## Table of effective hole mass and effective electron mass for crystals of space group Cm

Calculations with r2SCAN in the unnamed plane-wave code give the effective hole mass and effective electron mass of the 8 crystals of space group Cm shown in the table. Before these calculations, the structures were relaxed with PBE. The mean atomic mass is not a calculated result but follows from the chemical formula.

<table>
<tr><th>crystal</th><th>hole mass (mₑ)</th><th>electron mass (mₑ)</th><th>mean atomic mass (u)</th></tr>
<tr><td>MgZn3Cd2Hg2Se8</td><td>0.2</td><td>0.1</td><td>92.4</td></tr>
<tr><td>Bi2Sb2Te5Se</td><td>0.3</td><td>0.1</td><td>137.8</td></tr>
<tr><td>Al2Ga3InN6</td><td>0.7</td><td>0.2</td><td>38.5</td></tr>
<tr><td>Sc3AlGa2N6</td><td>0.9</td><td>0.3</td><td>32.1</td></tr>
<tr><td>Na4SiGeS5O</td><td>1.3</td><td>0.6</td><td>30.7</td></tr>
<tr><td>Sc3GaInN5</td><td>0.5</td><td>0.7</td><td>38.9</td></tr>
<tr><td>ZnCdGe2O4</td><td>1.0</td><td>1.1</td><td>48.4</td></tr>
<tr><td>Na4SiGeS6</td><td>1.5</td><td>1.4</td><td>32.1</td></tr>
</table>

The 3 crystals that contain germanium have a mean effective electron mass of 1.0 mₑ, the others one of 0.3 mₑ. In most cases the effective electron mass is larger where the effective hole mass is larger. Sc3AlGa2N6 departs from this: its effective hole mass is larger than that of Sc3GaInN5 (0.9 mₑ against 0.5 mₑ), yet its effective electron mass is smaller (0.3 mₑ against 0.7 mₑ).